Calculations with PET-OMat-S in UPET were carried out for 18 crystals of space group R-3m, and the resulting elastic constant C33 and Young's modulus are tabulated below.

\begin{tabular}{lrr}
\hline
crystal & C33 (GPa) & Young's modulus (GPa) \\
\hline
Mn3Co4 & 489 & 334.7 \\
AuIrS2 & 286 & 96.0 \\
Li2Mg4NiPt & 123 & 80.7 \\
ZnPdO2 & 470 & 134.6 \\
InCuO2 & 295 & 110.8 \\
Nb2Mo3 & 289 & 207.6 \\
Zr2VMn4W & 234 & 174.7 \\
CuRhO2 & 372 & 90.4 \\
Fe2PI & 90 & 95.0 \\
Ta4NbC5 & 493 & 441.6 \\
CoNiMo2Si2 & 215 & 78.9 \\
YAl4N5 & 522 & 343.6 \\
Ta5W2C7 & 514 & 428.7 \\
AuSbO2 & 199 & 30.2 \\
Co3Rh & 370 & 263.2 \\
MgGeN2 & 440 & 336.6 \\
Al4NiRu & 173 & 99.6 \\
Y4MgScRh2 & 68 & 44.7 \\
\hline
\end{tabular}

As a rule, though not without exceptions, the Young's modulus is higher for those crystals whose elastic constant C33 is higher. If CuRhO2 is compared with Zr2VMn4W, the tendency is seen to be reversed. The elastic constant C33 of CuRhO2 (372 GPa) is higher than that of Zr2VMn4W (234 GPa), whereas its Young's modulus (90.4 GPa) is lower than that of Zr2VMn4W (174.7 GPa). Likewise, the tendency is not followed by ZnPdO2 and Co3Rh. For ZnPdO2, an elastic constant C33 of 470 GPa is found, against 370 GPa for Co3Rh, while the Young's modulus of ZnPdO2 (134.6 GPa) is lower than that of Co3Rh (263.2 GPa).